The table below lists the elastic constant C11, band gap, Debye temperature and elastic constant C12 of 16 crystals of space group P-43m that contain phosphorus, all calculated with PBEsol in Quantum ESPRESSO 7.5.

```
crystal  C11 (GPa)  band gap (eV)  elastic Debye temperature (K)  C12 (GPa)
AlIn3P4      102.4           1.17                         328.92      56.55
In3BP4       118.2           0.45                         353.37      63.41
Al4As3P      113.0           1.22                         410.18      57.20
Al4AsP3      123.1           1.15                         484.55      63.01
Cu3PSe4       93.9           0.00                         253.87      65.01
B4SbP3       290.9           0.83                         789.86      76.81
In4SbP3       83.4           0.00                         255.97      46.59
Ga4SbP3      117.4           0.34                         367.70      53.00
Al4SbP3      113.2           0.46                         432.47      57.43
In4Sb3P       67.7           0.00                         209.33      37.57
GaB3P4       260.8           0.29                         782.40      79.05
Al4PN3       224.6           0.00                         748.84     120.67
Al4P3N       154.8           0.44                         591.87      78.84
GaIn3P4      103.2           0.75                         320.19      55.51
Sn3P4         69.9           0.59                         284.91      30.10
Al4Sb3P       90.3           0.80                         318.70      45.23
```

The Debye temperature and the band gap don't appear to be related in any obvious way here.